**Density, band gap and mean nearest-neighbour distance of crystals that contain phosphorus**

The table below covers 7 crystals that contain phosphorus. The density, band gap and mean nearest-neighbour distance in it were calculated with rSCAN, using VASP. The mean atomic mass column is just worked out from the formula of each crystal.

```
crystal	density (g/cm³)	band gap (eV)	mean nearest-neighbour distance (Å)	mean atomic mass (u)
Al4As3P (Cm)	3.40	1.75	2.414	45
Al2AsP (P4/mmm)	3.90	0.00	2.571	40
AlGaIn2P4 (Cm)	4.09	1.58	2.417	56
In4AsP3 (Cm)	4.94	0.79	2.565	78
Ga4As3P (Cm)	5.02	1.18	2.407	67
In4As3P (Cm)	5.35	0.26	2.601	89
TaP (I4_1md)	11.19	0.00	2.523	106
```

The density spans from 3.40 g/cm³ for Al4As3P up to 11.19 g/cm³ for TaP. If you sort by density, you'll see that the mean atomic mass mostly goes up along with it, so a higher density tends to come with a higher mean atomic mass.

If you compare Al2AsP with Al4As3P, it goes against the trend. Al2AsP has the higher density (3.90 g/cm³ against 3.40 g/cm³), and still its mean atomic mass (40 u) is lower than that of Al4As3P (45 u). So Al4As3P has heavier atoms than Al2AsP and is still less dense. Density is the mean atomic mass divided by the volume per atom, and the volume per atom of Al4As3P, 22.22 Å³, is well above the 17.03 Å³ of Al2AsP. That explains it. Now follow one series down a group of the periodic table: Al4As3P 3.40 g/cm³, Ga4As3P 5.02 g/cm³, In4As3P 5.35 g/cm³. The density goes up at each step.